### Calculated defect formation energy and maximum gap near the Fermi level of barium vacancies

Using GPAW with PBE, the defect formation energy and maximum gap near the Fermi level were calculated for each of 7 barium vacancies, and the table records the results.

| crystal | crystal structure | defect | defect formation energy (eV) | max. gap near the Fermi level (eV) |
|---|---|---|---|---|
| Ba3ZrSnO7 | I4mm | Ba vacancy (site 1 of 3), cell of 23 atoms | 7.989 | 2.7 |
| BaZrO3 | cubic perovskite | Ba vacancy, cell of 39 atoms | 8.156 | 3.4 |
| Ba2TiO4 | I4/mmm | Ba vacancy, cell of 34 atoms | 7.421 | 1.9 |
| BaCl2 | Pnma | Ba vacancy, cell of 23 atoms | 9.642 | 4.6 |
| BaClF | P4/nmm | Ba vacancy, cell of 23 atoms | 11.036 | 6.0 |
| Ba3Hf2SnO9 | P-3m1 | Ba vacancy (site 2 of 2), cell of 29 atoms | 8.515 | 3.8 |
| BaTiO3 | P4mm | Ba vacancy, −1% biaxial strain in the (001) plane, cell of 39 atoms | 8.108 | 2.1 |

- At one end of the range stood the Ba vacancy in BaClF, with a maximum gap near the Fermi level of 6.0 eV, the largest maximum gap near the Fermi level in the table. At the other end stood the Ba vacancy in Ba2TiO4, with 1.9 eV.
- On the whole, the defect formation energy was higher where the maximum gap near the Fermi level was larger.
- For the Ba vacancy in Ba3ZrSnO7 compared with the Ba vacancy in BaTiO3, the tendency was reversed. The maximum gap near the Fermi level was 2.7 eV against 2.1 eV, while the defect formation energy was 7.989 eV against 8.108 eV, so the Ba vacancy in Ba3ZrSnO7 had the larger maximum gap near the Fermi level and still the lower defect formation energy.

The defect energies were computed for neutral defects, with atoms exchanged with the pure elements.